Using PBEsol within Quantum ESPRESSO 7.5, we calculated the defect formation energy and gap between filled and empty levels of 8 oxygen interstitials. The results are collected in the table.

| crystal | crystal structure | defect | defect formation energy (eV) | gap between filled and empty levels (eV) |
|---|---|---|---|---|
| SiGeO4 | P-42_1m | O interstitial, cell of 25 atoms | 4.172 | 3.0 |
| AlGaO3 | R3 | O interstitial, cell of 41 atoms | 2.215 | 3.5 |
| Sc2GaInO6 | R3 | O interstitial, cell of 41 atoms | 1.523 | 3.0 |
| MgZnO2 | R3m | O interstitial, cell of 29 atoms | 1.444 | 1.8 |
| CsYO2 | P6_3/mmc | O interstitial, cell of 33 atoms | 0.555 | 2.8 |
| ScInN2 | P4/mmm | O interstitial, cell of 33 atoms | 0.524 | 0.6 |
| YSc2AlN4 | R3m | O interstitial, cell of 33 atoms | 0.155 | 0.1 |
| GeSn3Te4 | R3m | O interstitial, cell of 33 atoms | -0.795 | 0.0 |

The defect formation energy ranges from -0.795 eV for the O interstitial in GeSn3Te4 to 4.172 eV for the O interstitial in SiGeO4. Crystals with a higher defect formation energy tend to have a larger gap between filled and empty levels. A counterexample is given by the O interstitial in SiGeO4 and the O interstitial in AlGaO3. With a defect formation energy of 4.172 eV, the O interstitial in SiGeO4 exceeds the O interstitial in AlGaO3 (2.215 eV) in this respect, but its gap between filled and empty levels, 3.0 eV, is smaller than the 3.5 eV found for the O interstitial in AlGaO3. Crystals that contain oxygen, 5 in number, show a mean defect formation energy of 1.982 eV, whereas the others show a mean of -0.039 eV.

Only neutral defects are treated, and the energies are referenced to the pure elements as the source and sink of exchanged atoms.